Crystals with the Heusler structure: Fermi velocity, lattice parameter a and density of states near the Fermi level

Calculations with MS2 in GPAW provided the Fermi velocity, lattice parameter a and density of states near the Fermi level for the 15 crystals with the Heusler structure in the following table. The column of mean atomic mass derives from the chemical formula rather than from the calculations.

\begin{tabular}{lrrrr}
\hline
crystal & mean Fermi velocity (×10⁵ m/s) & a (Å) & mean atomic mass (u) & DOS within 0.2 eV of the Fermi level (states/eV per atom) \\
\hline
CrCo2Ge & 3.542 & 5.69 & 60.6 & 0.381 \\
LiAl2Ni & 9.405 & 5.85 & 29.9 & 0.246 \\
ZnCu2Ge & 8.484 & 5.95 & 66.3 & 0.322 \\
Al2RhRu & 9.025 & 5.96 & 64.5 & 0.252 \\
LiGa2Ru & 7.081 & 5.99 & 61.9 & 0.413 \\
Cu2AgGe & 10.034 & 6.06 & 76.9 & 0.234 \\
MgCu2Ge & 7.633 & 6.06 & 56.0 & 0.249 \\
LiGa2Pd & 11.103 & 6.08 & 63.2 & 0.212 \\
ScNi2Sn & 3.934 & 6.18 & 70.3 & 0.607 \\
HfNi2Sn & 4.266 & 6.19 & 103.6 & 0.505 \\
LuNi2Sn & 3.975 & 6.29 & 102.8 & 0.632 \\
ScGaPd2 & 6.496 & 6.32 & 81.9 & 0.469 \\
ScAlPd2 & 6.626 & 6.34 & 71.2 & 0.456 \\
HfPt2Sn & 6.411 & 6.56 & 171.8 & 0.491 \\
MnAu2Sn & 9.046 & 6.61 & 141.9 & 0.262 \\
\hline
\end{tabular}

Of all entries, MnAu2Sn has the largest lattice parameter a (6.61 Å) and CrCo2Ge the smallest (5.69 Å). On the whole, the mean atomic mass follows the lattice parameter a, with a larger lattice parameter a usually accompanied by a higher mean atomic mass. One case against the tendency: MgCu2Ge, with a larger lattice parameter a than ZnCu2Ge (6.06 Å against 5.95 Å), has a mean atomic mass of 56.0 u, which is lower than the 66.3 u of ZnCu2Ge. An exception of the same kind is ScAlPd2 compared with HfNi2Sn. Here ScAlPd2 has the larger lattice parameter a (6.34 Å against 6.19 Å for HfNi2Sn), and its mean atomic mass is nevertheless lower (71.2 u against 103.6 u). The 5 crystals that contain tin have a mean lattice parameter a of 6.37 Å, while the others average 6.03 Å.